Computed surface energy, minimum direct gap and electron affinity for films with (010) faces

The table lists the surface energy, minimum direct gap and electron affinity of 11 films with (010) faces, calculated with PBEsol in SIESTA 5.4.2.

| crystal | crystal structure | film | surface energy (J/m²) | minimum direct gap (eV) | electron affinity (eV) |
|---|---|---|---|---|---|
| ScAlN2(010) | C2/m | 4.5 Å | 3.4 | 0.4 | 3.30 |
| Mg3ZnO4(010) | C2/m | 7.5 Å | 2.4 | 1.4 | 2.91 |
| Ge2SiN4(010) | P2_1/m | 6.0 Å | 2.3 | 1.4 | 4.73 |
| MgGeN2(010) | Pna2_1 | 16.6 Å | 1.9 | 2.3 | 3.03 |
| HfSnO4(010) | Cmmm | 10.2 Å | 1.4 | 1.3 | 5.72 |
| Ca2ZrSnS6(010) | P2_1/c | 3.5 Å | 0.8 | 1.1 | 4.36 |
| Al3InAs4(010) | Cm | 4.1 Å | 0.6 | 2.1 | 3.55 |
| Na2SO4(010) | Fddd | 9.8 Å | 0.5 | 4.5 | 1.83 |
| Cu2GeSe3(010) | Cc | 11.7 Å | 0.4 | 0.3 | 4.77 |
| Sn2TeS(010) | Cm | 4.3 Å | 0.3 | 1.3 | 3.64 |
| CsSO2F(010) | Pnma | 12.6 Å | 0.2 | 3.9 | 2.51 |

Of all entries, Na2SO4(010) has the largest minimum direct gap, at 4.5 eV, and Cu2GeSe3(010) the smallest minimum direct gap, at 0.3 eV. In most cases, the larger the minimum direct gap, the smaller the electron affinity. Exceptions exist. One is Ge2SiN4(010), whose minimum direct gap of 1.4 eV is larger than the 0.4 eV of ScAlN2(010), while its electron affinity of 4.73 eV is larger than the 3.30 eV of ScAlN2(010). For the 4 crystals that contain oxygen, the mean minimum direct gap comes to 2.8 eV. The other crystals average 1.3 eV.